## Calculated density of states near the Fermi level and change in volume per atom for point defects in crystals that contain lanthanum

Listed here are 15 point defects in crystals that contain lanthanum together with their density of states near the Fermi level and change in volume per atom, each obtained from a PBE calculation in the unnamed code.

| crystal | crystal structure | defect | DOS within 0.4 eV of the Fermi level (states/eV per atom) | change in volume (%) |
|---|---|---|---|---|
| LaNiC2 | Amm2 | Si-doped, cell of 32 atoms | 0.435 | 3.86 |
| La3Ga2In3Tl | P3 | Pb-doped, cell of 27 atoms | 0.631 | 1.85 |
| LaPd2Ge2 | I4/mmm | Ba-doped, cell of 25 atoms | 0.621 | 1.84 |
| LaNi2 | cubic Laves | Zn-doped, cell of 24 atoms | 0.735 | 1.54 |
| La6In2CO | P4/mmm | 3.33% Ba | 0.684 | 0.74 |
| Sr3LaSi8 | R32 | Ga-doped, cell of 24 atoms | 0.309 | 0.72 |
| La7Ni3 | P6_3mc | 8.33% Pd | 1.187 | 0.68 |
| LaZn | CsCl type | Sr-doped, cell of 32 atoms | 0.978 | 0.61 |
| La2FeCoSi2 | P-4m2 | Ge-doped, cell of 24 atoms | 0.677 | 0.41 |
| LaMn2Si2 | I4/mmm | As-doped, cell of 25 atoms | 0.668 | 0.34 |
| LaHg2 | P6/mmm | Ca-doped, −3% biaxial strain in the (0001) plane, cell of 36 atoms | 0.792 | 0.08 |
| LaAs | rock salt | 6.25% Ca | 0.212 | −0.32 |
| LaCu2Si2 | I4/mmm | Co-doped, cell of 25 atoms | 0.367 | −0.63 |
| La2CuO4 | Cmce | 12.5% N | 0.285 | −0.95 |
| La5Sb3 | P6_3/mcm | As-doped, cell of 32 atoms | 1.033 | −1.02 |

No crystal here exceeds La7Ni3 with 8.33% Pd in density of states near the Fermi level, and none falls below LaAs with 6.25% Ca, whose value of 0.212 states/eV per atom compares with 1.187 states/eV per atom for La7Ni3 with 8.33% Pd. The density of states near the Fermi level and the change in volume per atom show no clear relation in this table.